### Calculated mean nearest-neighbour distance, density and minimum direct gap for crystals that contain carbon

We used GPAW with WC to calculate the mean nearest-neighbour distance, density and minimum direct gap of 14 crystals that contain carbon. The table shows what came out. Unlike the other columns, the mean atomic mass is taken from the formula and not from the calculations.

```
crystal	structure	mean nearest-neighbour distance (Å)	density (g/cm³)	mean atomic mass (u)	minimum direct gap (eV)
SnC	zinc blende	2.18	6.83	65.36	0.766
SnC	P6_3mc	2.18	6.83	65.36	0.853
SnC	wurtzite	2.17	6.84	65.36	0.945
Sc3C2I	P-3m1	2.41	4.79	47.63	0.540
GeC	zinc blende	1.98	5.84	42.32	3.320
Sc3C2Br	P-3m1	2.36	4.31	39.80	0.469
Si5PbC6	P31m	1.91	5.09	34.97	2.485
GaSiCN	P3m1	1.86	4.68	30.96	2.756
Si5GeC6	P31m	1.89	3.70	23.76	2.231
CaC2	I4/mmm	1.69	2.31	21.37	2.197
NaCSN	R3m	1.64	1.70	20.27	4.320
SiC	wurtzite	1.89	3.20	20.05	3.868
SiC	zinc blende	1.89	3.20	20.05	4.471
Si3C5	P-43m	1.73	3.27	18.04	1.307
```

The largest minimum direct gap we found belongs to SiC (zinc blende), at 4.471 eV. The smallest belongs to Sc3C2Br, at 0.469 eV. Most of the time, the crystals whose mean nearest-neighbour distance is larger are the ones whose minimum direct gap is smaller. GeC and Si3C5 depart from this pattern. The mean nearest-neighbour distance is larger for GeC (1.98 Å) than for Si3C5 (1.73 Å), yet the minimum direct gap of GeC, at 3.320 eV, is larger than the 1.307 eV found for Si3C5. The 3 crystals that contain tin have a mean minimum direct gap of 0.855 eV, compared with 2.542 eV for the others. Although GaSiCN and SiC (zinc blende) are very close in mean nearest-neighbour distance, at 1.86 Å and 1.89 Å, their minimum direct gaps of 2.756 eV and 4.471 eV are far apart. The minimum direct gap falls steadily along SiC (zinc blende) 4.471 eV, GeC 3.320 eV, SnC (zinc blende) 0.766 eV, where one element moves down its group of the periodic table.